Calculated data: volumes per atom of 11 crystals with the rock-salt structure. Method: HSE06. Program: the unnamed code. Mean atomic mass does not depend on the calculations. The formula fixes it.

```
crystal	mean atomic mass (u)	volume per atom (Å³)
SrTe	108	37.69
YSb	105	29.61
CdSe	96	22.98
LaS	85	25.08
BeTe	68	19.32
CdO	64	13.03
SrO	52	17.11
TiC	30	9.98
NaCl	29	22.58
LiF	13	8.07
NaH	12	13.95
```

The volume per atom follows the mean atomic mass in most cases. A higher mean atomic mass tends to mean a larger volume per atom. CdO goes against this: its mean atomic mass is higher than that of NaCl (64 u against 29 u), yet its volume per atom is smaller (13.03 Å³ against 22.58 Å³). SrTe has the largest volume per atom in the table, 37.69 Å³. LiF has the smallest volume per atom, 8.07 Å³.